Below are the surface energy, mean nearest-neighbour distance and band gap of 6 films with (10-10) faces, all calculated in the unnamed code at the r2SCAN+D4 level.

| crystal | crystal structure | film | surface energy (J/m²) | mean nearest-neighbour distance (Å) | band gap (eV) |
|---|---|---|---|---|---|
| GaCuO2(10-10) | R-3m | 6.9 Å | 2.163 | 1.8391 | 0.00 |
| LaCuO2(10-10) | R-3m | 6.7 Å | 1.419 | 1.8799 | 0.36 |
| AlP(10-10) | wurtzite | 6.7 Å | 1.004 | 2.2938 | 2.16 |
| CdS(10-10) | wurtzite | 14.3 Å | 0.516 | 2.4925 | 1.80 |
| In2S3(10-10) | R-3c | 5.7 Å | 0.495 | 2.4234 | 2.32 |
| CdTe(10-10) | wurtzite | 16.2 Å | 0.315 | 2.7919 | 1.59 |

The surface energy is highest for GaCuO2(10-10), at 2.163 J/m², and lowest for CdTe(10-10), at 0.315 J/m². Broadly, mean nearest-neighbour distance and surface energy run opposite, so a larger mean nearest-neighbour distance usually means a lower surface energy. CdS(10-10) goes against this: its mean nearest-neighbour distance is larger than that of In2S3(10-10) (2.4925 Å against 2.4234 Å), yet its surface energy is higher (0.516 J/m² against 0.495 J/m²).